Computed effective hole mass, band gap and effective electron mass for crystals that contain lithium

Using PBE+D3 in CP2K 2026.2, we calculated the effective hole mass, band gap and effective electron mass of 8 crystals that contain lithium, and the results are listed below. The structures used here had been relaxed beforehand with a different method, PBE. The column for mean atomic mass is taken from the formula of each crystal, not from the calculations.

| crystal | structure | mean atomic mass (u) | hole mass (mₑ) | band gap (eV) | electron mass (mₑ) |
|---|---|---|---|---|---|
| LiGaAsI | R3m | 70 | 0.16 | 0.7 | 0.069 |
| Li2Ag2BrCl3 | Pmm2 | 52 | 1.00 | 2.0 | 0.368 |
| Na2LiGa3Se3S3 | P31c | 50 | 0.46 | 1.0 | 0.425 |
| Li2ZnCdP2 | R3m | 42 | 0.19 | 0.8 | 0.094 |
| Li4SiGeS6 | Cm | 27 | 1.87 | 2.3 | 0.903 |
| RbLi3O2 | P-3m1 | 23 | 6.16 | 1.9 | 0.516 |
| Li16Sb2N8O | R-3 | 18 | 0.85 | 2.6 | 0.440 |
| Li2MgSi2O6 | R-3 | 17 | 2.66 | 3.6 | 0.448 |

A larger effective electron mass mostly comes with a larger effective hole mass in this table, though not in every case. Exceptions exist. For Na2LiGa3Se3S3, the effective electron mass is 0.425 mₑ and the effective hole mass 0.46 mₑ, for Li2Ag2BrCl3 they are 0.368 mₑ and 1.00 mₑ, so the effective electron mass of Na2LiGa3Se3S3 is larger while its effective hole mass is smaller. The table spans effective electron mass values from 0.069 mₑ for LiGaAsI up to 0.903 mₑ for Li4SiGeS6.